This table holds calculated values of isotopically pure lattice thermal conductivity at 300 K, density and lattice parameter a for 6 crystals of space group Pmmn. The calculations used r2SCAN and were run in the unnamed plane-wave code. The mean atomic mass listed here is derived from the formula rather than calculated.

| crystal | lattice thermal conductivity at 300 K, single isotopes (W/(m K)) | density (g/cm³) | a (Å) | mean atomic mass (u) |
|---|---|---|---|---|
| Ta2O5 | 12.7 | 7.6 | 3.84 | 63.13 |
| V2O5 | 6.3 | 3.4 | 3.54 | 25.98 |
| Nb2O5 | 9.7 | 4.5 | 3.82 | 37.97 |
| ScAlN2 | 11.4 | 4.2 | 3.00 | 24.99 |
| ScInN2 | 12.7 | 6.5 | 3.25 | 46.95 |
| YScN2 | 10.2 | 5.2 | 3.31 | 40.47 |

Crystals with a higher isotopically pure lattice thermal conductivity at 300 K mostly have a higher density as well. An exception appears between ScAlN2 (isotopically pure lattice thermal conductivity at 300 K 11.4 W/(m K), density 4.2 g/cm³) and Nb2O5 (isotopically pure lattice thermal conductivity at 300 K 9.7 W/(m K), density 4.5 g/cm³). The isotopically pure lattice thermal conductivity at 300 K is higher for ScAlN2, but its density is lower. Each step in V2O5 6.3 W/(m K), Nb2O5 9.7 W/(m K), Ta2O5 12.7 W/(m K) takes one element one period further down its group, and each step raises the isotopically pure lattice thermal conductivity at 300 K.